**Table of effective electron mass and effective hole mass for crystals that contain iodine**

The table lists the effective electron mass and effective hole mass of 11 crystals that contain iodine. All values were calculated with LDA in FLEUR MaX-R8.1. The geometry of each crystal was relaxed beforehand, using PBEsol.

\begin{tabular}{lrrr}
\hline
crystal & structure & electron mass (mₑ) & hole mass (mₑ) \\
\hline
Cs2SnPbI6 & P4/mmm & 0.109 & 0.06 \\
CuI & zinc blende & 0.134 & 0.35 \\
In2IBr & Amm2 & 0.218 & 0.23 \\
SrCaAsI & Pmm2 & 0.254 & 0.83 \\
Cs3I2Br & P4/mmm & 0.275 & 1.03 \\
RbLi3I4 & Pm-3m & 0.307 & 0.71 \\
CsI & rock salt & 0.328 & 1.09 \\
Rb3LiI4 & Pm-3m & 0.369 & 0.91 \\
Li6IBrCl4 & Cmmm & 0.413 & 0.78 \\
Ba2IBrF2 & P4mm & 0.492 & 1.00 \\
Ba2IN & R-3m & 0.526 & 1.41 \\
\hline
\end{tabular}

The effective hole mass and the effective electron mass tend to rise together. Where the effective hole mass is larger, the effective electron mass is mostly larger too. Compare Cs3I2Br with Li6IBrCl4. The effective hole mass is larger for Cs3I2Br (1.03 mₑ) than for Li6IBrCl4 (0.78 mₑ). Still, the effective electron mass of Cs3I2Br is smaller, at 0.275 mₑ against 0.413 mₑ. The effective electron mass is largest for Ba2IN, with 0.526 mₑ. It is smallest for Cs2SnPbI6, with 0.109 mₑ.

Whether each crystal can be made is not settled by such calculations. Some of them exist only on paper.